### Computed values of band gap and volume per atom for crystals of space group Pbam

The table below lists the band gap and volume per atom of 16 crystals of space group Pbam, calculated with PBEsol in GPAW 26.7.0.

| crystal | band gap (eV) | volume per atom (Å³) |
|---|---|---|
| Cs2HgTe2 | 1.787 | 46.749 |
| Cs2HgS2 | 2.229 | 36.119 |
| Ta2Se5 | 0.193 | 28.269 |
| Ta2S5 | 0.553 | 25.592 |
| Na2CdCl4 | 3.655 | 23.045 |
| Ta2Pt3Se8 | 0.529 | 22.298 |
| Se | 0.000 | 22.126 |
| Nb2Pd3Se8 | 0.444 | 22.070 |
| Ta2O5 | 2.923 | 17.369 |
| Pb3O4 | 0.927 | 16.567 |
| Sc2Pt3Si2 | 0.000 | 15.805 |
| Al3Pt5 | 0.000 | 14.434 |
| Ca2SnO4 | 2.857 | 12.933 |
| Sr2Mn2O5 | 0.000 | 12.507 |
| Mg2SnO4 | 2.920 | 11.143 |
| Zn2SiO4 | 2.314 | 9.160 |

In the series Ta2O5 2.923 eV, Ta2S5 0.553 eV, Ta2Se5 0.193 eV, only one element changes, moving down its group, and the band gap falls at each step. For these crystals, knowing the band gap gives little indication of the volume per atom. Averaged over the 3 crystals that contain platinum, the band gap is 0.176 eV. For the others the average is 1.600 eV.